Degree of spin polarisation near the Fermi level, net spin moment per atom and density of states near the Fermi level for crystals that contain barium

Here we look at 8 crystals that contain barium. Their degree of spin polarisation near the Fermi level, net spin moment per atom and density of states near the Fermi level were calculated with LAK, using VASP, and are collected in the table. Before these calculations, the structures were relaxed with a different method, r2SCAN.

```
crystal             degree of spin polarisation (%)  net moment per atom (μB)  DOS within 0.2 eV of the Fermi level (states/eV per atom)
Ba2NbRuO6 (Fm-3m)                               100                     0.100                                                        0.3
BaZrFe2O6 (P4/mmm)                               38                     0.923                                                        0.3
BaHfFe2O6 (P4/mmm)                               42                     0.919                                                        0.3
Ba2ZrRuO6 (P4/mmm)                               86                     0.212                                                        0.2
Ba2TiVO6 (P4/mmm)                               100                     0.100                                                        0.2
BaYFe2O5 (P4/mmm)                                88                     1.000                                                        0.1
Ba2FePbO6 (Fm-3m)                                96                     0.400                                                        0.1
Ba2NbFeO6 (P4/mmm)                               41                     0.488                                                        0.1
```

Averaged over the 5 crystals that contain iron, the net spin moment per atom is 0.746 μB, against 0.137 μB for the remaining crystals. Here the degree of spin polarisation near the Fermi level and the net spin moment per atom tend to move in opposite directions. Check BaYFe2O5 and Ba2NbFeO6 for yourself. BaYFe2O5 has the higher degree of spin polarisation near the Fermi level (88 %, against 41 % for Ba2NbFeO6), yet its net spin moment per atom (1.000 μB) is larger than that of Ba2NbFeO6 (0.488 μB).